This table holds calculated densities of states near the Fermi level for 11 crystals with the rock-salt structure. The method is WC, and the program is Elk. Structure relaxation was done separately, with PBE. Mean atomic mass is given for reference. It is determined by the formula, not computed.

\begin{tabular}{lrr}
\hline
crystal & DOS within 0.2 eV of the Fermi level (states/eV per atom) & mean atomic mass (u) \\
\hline
TiTe & 1.78 & 88 \\
NbP & 0.76 & 62 \\
NiC & 0.67 & 35 \\
MoC & 0.64 & 54 \\
ScSe & 0.64 & 62 \\
NbN & 0.50 & 53 \\
TaN & 0.42 & 97 \\
NbC & 0.37 & 52 \\
ZrN & 0.33 & 53 \\
HfN & 0.31 & 96 \\
HfC & 0.15 & 95 \\
\hline
\end{tabular}

The density of states near the Fermi level ranges from 0.15 states/eV per atom for HfC up to 1.78 states/eV per atom for TiTe. Sorting by mean atomic mass does not bring the density of states near the Fermi level into any clear order.